**Debye temperature and Young's modulus of crystals that contain tellurium**

The Debye temperature and Young's modulus given below for 11 crystals that contain tellurium were obtained from Stillinger-Weber calculations performed with LAMMPS.

| crystal | structure | elastic Debye temperature (K) | Young's modulus (GPa) |
|---|---|---|---|
| HgTe | wurtzite | 138.4 | 38.89 |
| Hg5Te4Se | Imm2 | 142.2 | 40.29 |
| CdHg2Te3 | Imm2 | 153.1 | 42.94 |
| HgCdTe2 | P6_3mc | 161.4 | 45.20 |
| ZnCd2HgTe4 | Cm | 178.3 | 49.15 |
| ZnCd2Te3 | C2 | 195.8 | 53.10 |
| Zn3Cd6HgTe8Se2 | C2 | 197.6 | 54.88 |
| Cd7Te5SeS | Cm | 209.9 | 59.25 |
| Cd3HgTe2S2 | Cm | 212.9 | 61.60 |
| ZnCd4Te2Se2S | Cm | 234.9 | 67.51 |
| Cd5Te2SeS2 | R3m | 237.3 | 67.83 |

Across the table, the Young's modulus is highest for Cd5Te2SeS2 (67.83 GPa) and lowest for HgTe (38.89 GPa). The ranking by Debye temperature coincides with the ranking by Young's modulus for every entry in the table. The mean Young's modulus is 64.05 GPa for the 4 crystals that contain sulfur and 46.35 GPa for those that do not.